### Results for crystals with the half-Heusler structure: volume per atom and density

Below, the volume per atom and density are listed for 16 crystals with the half-Heusler structure. These values were obtained from calculations with WC in GPAW 26.7.0. The column with the mean atomic mass is given by the formula alone and is not a calculated result.

```
crystal  volume per atom (Å³)  mean atomic mass (u)  density (g/cm³)
MgBeC                   9.940                 15.11              2.5
LiZnN                   9.651                 28.78              5.0
NaZnN                  12.236                 34.13              4.6
ScNiP                  14.809                 44.87              5.0
LiZnAs                 17.068                 49.08              4.8
ScNiSb                 18.307                 75.14              6.8
TiCoSb                 16.467                 76.19              7.7
ScPdSb                 20.801                 91.05              7.3
NbRhSn                 19.259                104.84              9.0
MgAuSn                 22.150                113.33              8.5
HfNiSn                 18.425                118.63             10.7
ZrCoBi                 19.344                119.71             10.3
MnPtSn                 19.171                122.91             10.6
ZrInAu                 22.083                134.34             10.1
LuNiBi                 20.953                147.55             11.7
LuAuSn                 23.609                163.55             11.5
```

The volume per atom and the mean atomic mass broadly rise together: the crystals with a larger volume per atom mostly have a higher mean atomic mass. This does not hold for ScPdSb and HfNiSn. The volume per atom of ScPdSb is larger (20.801 Å³ against 18.425 Å³), but its mean atomic mass is lower, at 91.05 u against 118.63 u. Another case of this kind is given by MgAuSn and MnPtSn. The volume per atom of MgAuSn is larger, at 22.150 Å³ against 19.171 Å³, but the mean atomic mass of MgAuSn is lower, with 113.33 u compared with 122.91 u for MnPtSn. For the 3 crystals that contain gold, the mean volume per atom is 22.614 Å³. For the remaining ones, it is 16.649 Å³. Of all crystals listed, LuAuSn has the largest volume per atom, at 23.609 Å³, and LiZnN the smallest, at 9.651 Å³.